Selenium vacancies in crystals that contain sulfur: gap between filled and empty levels and maximum shift of a host atom

Listed below are the gap between filled and empty levels and maximum shift of a host atom of 19 selenium vacancies in crystals that contain sulfur. The numbers come from calculations with PBE+D3(BJ) as the method and VASP as the code.

\begin{tabular}{lrrrr}
\hline
crystal & crystal structure & defect & gap between filled and empty levels (eV) & max. shift of a host atom (Å) \\
\hline
Mo4Se3S5 & P3m1 & Se vacancy (site 1 of 3), cell of 35 atoms & 0.21 & 0.032 \\
PtSeS & P3m1 & Se vacancy (site 2 of 2), cell of 23 atoms & 0.00 & 0.034 \\
WMoSe3S & P3m1 & Se vacancy (site 1 of 3), cell of 23 atoms & 0.00 & 0.044 \\
Mo2TeSe2S & P3m1 & Se vacancy (site 1 of 2), +1.6\% biaxial strain in the (0001) plane, cell of 23 atoms & 0.04 & 0.065 \\
W3MoSe4S4 & P3m1 & Se vacancy (site 2 of 4), cell of 35 atoms & 0.27 & 0.069 \\
W2Se3S & P-3m1 & Se vacancy (site 1 of 3), cell of 35 atoms & 0.76 & 0.091 \\
WSeS & P-6m2 & Se vacancy (site 2 of 2), cell of 35 atoms & 0.29 & 0.091 \\
Mo4Te2Se3S3 & Pm & Se vacancy (site 1 of 3), cell of 23 atoms & 0.00 & 0.093 \\
W2MoSe2S4 & Cm & Se vacancy (next to 1 Mo and 2 W), cell of 26 atoms & 0.51 & 0.101 \\
Ga2In2Se3S & P3m1 & Se vacancy (site 3 of 3), cell of 31 atoms & 0.18 & 0.149 \\
Ga2SeS & P6\_3mc & Se vacancy, −1.5\% biaxial strain in the (0001) plane, cell of 31 atoms & 0.51 & 0.244 \\
Sb2TeSeS & R3m & Se vacancy, cell of 34 atoms & 0.07 & 0.327 \\
Al3Ga5Se6S2 & P3m1 & Se vacancy (site 6 of 6), cell of 47 atoms & 0.59 & 0.383 \\
Hf2Sn2Se5S3 & Pm & Se vacancy (site 4 of 5), cell of 23 atoms & 0.00 & 0.394 \\
GeSnSe3S & Pm & Se vacancy (site 2 of 6), cell of 23 atoms & 0.00 & 0.587 \\
HfSnSe3S & P3m1 & Se vacancy (site 2 of 3), cell of 23 atoms & 0.35 & 0.615 \\
Sn3Se5S & P3m1 & Se vacancy (site 1 of 5), cell of 35 atoms & 0.27 & 0.626 \\
SnSeS & P3m1 & Se vacancy (site 1 of 3), cell of 35 atoms & 0.22 & 0.629 \\
Sn3Se4S2 & P3m1 & Se vacancy (site 4 of 4), cell of 35 atoms & 0.18 & 0.642 \\
\hline
\end{tabular}

The maximum shift of a host atom spans from 0.032 Å for the Se vacancy in Mo4Se3S5 to 0.642 Å for the Se vacancy in Sn3Se4S2. For this set of crystals, knowing the gap between filled and empty levels says little about the maximum shift of a host atom. For the 6 crystals that contain tin, the maximum shift of a host atom averages 0.582 Å. The others average 0.133 Å.